The formation energy and net spin moment per atom of 13 crystals that contain gadolinium are shown below. They were computed with VASP 6.6.1 at the PBE+U level.

| crystal | structure | formation energy (eV/atom) | net moment per atom (μB) |
|---|---|---|---|
| Gd10NiSb5 | I422 | -0.78 | 5.00 |
| Gd4ZnPt | F-43m | -0.50 | 4.97 |
| Gd8Ga3Co | P6_3mc | -0.33 | 4.83 |
| NaGd3F10 | Fm-3m | -4.19 | 1.50 |
| GdPtSn3 | Pm-3m | -0.38 | 1.46 |
| Gd2Zn2SiO7 | P-42_1m | -3.01 | 1.17 |
| GdSiBO5 | P3_121 | -3.38 | 0.88 |
| GdGa3Os | Pm-3m | -0.45 | 0.47 |
| GdAl8Fe4 | I4/mmm | -0.42 | 0.13 |
| GdNiSi3 | P2/m | -0.67 | 0.00 |
| Gd4Se3N2 | Pnnm | -1.98 | 0.00 |
| Gd4GeSb7 | P1 | -0.70 | 0.00 |
| GdGaSb2 | P6/mmm | -0.59 | 0.00 |

In this table, the formation energy and the net spin moment per atom show no clear relation.